## Table of electron affinity and ionisation energy for films that contain phosphorus

We list 16 films that contain phosphorus in the table below. Each row shows the electron affinity and ionisation energy of one crystal. These values were computed with PBE in VASP. The structures used here were not relaxed with the same method. Their relaxation had been done with PBEsol.

```
crystal          crystal structure                    film  electron affinity (eV)  ionisation energy (eV)
Nb2AsP(010)                     Pc                  14.3 Å                   3.968                   4.007
NaLaCd4P4(100)                P2/m                  14.0 Å                   3.260                   4.261
In2BAsP2(100)                I-4m2                   3.8 Å                   4.021                   4.292
Mg3P2(11-20)                 P-3m1                  10.3 Å                   3.521                   4.371
CdGeAsP(11-20)                 R3m                  10.2 Å                   4.681                   4.807
Al2PN(11-20)                   R3m                  10.3 Å                   4.072                   4.877
Cd2P3I(001)                   C2/c                  11.1 Å                   4.834                   4.938
Al3Sb2P(100)                Cmc2_1                  12.5 Å                   3.911                   5.114
Hg2P3Cl(001)                  C2/c                   7.5 Å                   5.195                   5.250
ZnGeP2(110)                  I-42d                   7.7 Å                   4.625                   5.275
AlGa4As3P2(100)              I-4m2                   3.9 Å                   3.721                   5.366
AlIn2P3(11-20)                P3m1                   8.1 Å                   4.006                   5.420
AlInP2(11-20)                 P3m1                   6.0 Å                   4.429                   5.572
Al3In2P5(100)                 Imm2                   8.0 Å                   4.070                   5.586
AlP(110)                         –  10 Å, P at the surface                   4.732                   5.733
Mg2P2O7(110)                  C2/m                   5.0 Å                   2.715                   7.300
```

The ionisation energy does not follow the electron affinity in any clear way here. The electron affinity is almost equal for Nb2AsP(010) (3.968 eV) and AlIn2P3(11-20) (4.006 eV). The ionisation energy is not. It is 4.007 eV for Nb2AsP(010) and 5.420 eV for AlIn2P3(11-20). The largest electron affinity belongs to Hg2P3Cl(001). The smallest electron affinity belongs to Mg2P2O7(110).